# Density and mean nearest-neighbour distance for a set of crystals of space group Cm that contain phosphorus

For 9 crystals of space group Cm that contain phosphorus, we collect here the density and mean nearest-neighbour distance as obtained from MACE-MPA-0 calculations carried out in MACE 0.3.16. Unlike the other columns, the mean atomic mass is fixed by the formula and needs no calculation.

| crystal | density (g/cm³) | mean nearest-neighbour distance (Å) | mean atomic mass (u) |
|---|---|---|---|
| Ta3NbAs6P2 | 8.977 | 2.588 | 95.6 |
| In3PN2 | 5.881 | 2.246 | 67.2 |
| In6BiSb2P3 | 5.375 | 2.659 | 102.9 |
| In4AsP3 | 4.760 | 2.596 | 78.4 |
| Ga2In2SbP3 | 4.663 | 2.507 | 73.0 |
| Ga3InSbP3 | 4.597 | 2.438 | 67.3 |
| AlGa2PN2 | 4.429 | 2.018 | 37.6 |
| GaInP2 | 4.305 | 2.442 | 61.6 |
| Al4GaAs2P3 | 3.205 | 2.405 | 42.0 |

On the whole, the mean nearest-neighbour distance is larger where the mean atomic mass is higher, although the trend is not strict. An example of an exception is provided by Ta3NbAs6P2 and In4AsP3. The mean atomic mass is higher for Ta3NbAs6P2 (95.6 u) than for In4AsP3 (78.4 u), but the mean nearest-neighbour distance is smaller for Ta3NbAs6P2, at 2.588 Å against 2.596 Å. The largest mean nearest-neighbour distance in the table belongs to In6BiSb2P3 (2.659 Å), and the smallest to AlGa2PN2 (2.018 Å).